Below are the Debye temperature, lattice parameter a and bulk modulus of 6 crystals of space group P3_121, as calculated using PET-OMAD-S in UPET.

```json
[
  {"crystal": "BeCl2", "elastic Debye temperature (K)": 310, "a (Å)": 5.7256, "bulk modulus (GPa)": 22},
  {"crystal": "SiO2", "elastic Debye temperature (K)": 545, "a (Å)": 4.9575, "bulk modulus (GPa)": 33},
  {"crystal": "BeF2", "elastic Debye temperature (K)": 449, "a (Å)": 4.7590, "bulk modulus (GPa)": 19},
  {"crystal": "HgTe", "elastic Debye temperature (K)": 129, "a (Å)": 4.5056, "bulk modulus (GPa)": 32},
  {"crystal": "Te", "elastic Debye temperature (K)": 208, "a (Å)": 4.3427, "bulk modulus (GPa)": 33},
  {"crystal": "BeH2", "elastic Debye temperature (K)": 910, "a (Å)": 4.1057, "bulk modulus (GPa)": 29}
]
```

The largest lattice parameter a belongs to BeCl2 (5.7256 Å) and the smallest to BeH2 (4.1057 Å). For this set of crystals, knowing the bulk modulus gives little guide to the lattice parameter a.